Table of maximum shift of a host atom, defect formation energy and density of states near the Fermi level, point defects in crystals that contain gallium

For 7 point defects in crystals that contain gallium, maximum shift of a host atom, defect formation energy and density of states near the Fermi level were calculated with PBEsol, using Quantum ESPRESSO. The results are tabulated below.

```
crystal,crystal structure,defect,max. shift of a host atom (Å),defect formation energy (eV),DOS within 0.4 eV of the Fermi level (states/eV per atom)
Ga2CO,P3m1,"Li interstitial, cell of 37 atoms",1.1,-0.641,0.09
Ga2PN,P3m1,"N vacancy, cell of 35 atoms",0.8,1.688,0.15
GaInAsN,P3m1,"N vacancy, cell of 35 atoms",0.6,1.195,0.15
GaP,rock salt,"Li interstitial, cell of 33 atoms",0.2,-0.295,0.42
GaAu5,R32,"Au vacancy (next to 10 Au and 2 Ga), cell of 23 atoms",0.2,0.386,0.35
Ti2GaC,P6_3/mmc,"Ga vacancy, cell of 31 atoms",0.0,2.899,0.47
TiGa,P4/mmm,"Ti-on-Ga antisite, cell of 32 atoms",0.0,2.259,0.83
```

Crystals with a higher density of states near the Fermi level mostly have a smaller maximum shift of a host atom. All defects are neutral. Their energies refer to atoms exchanged with the pure elements.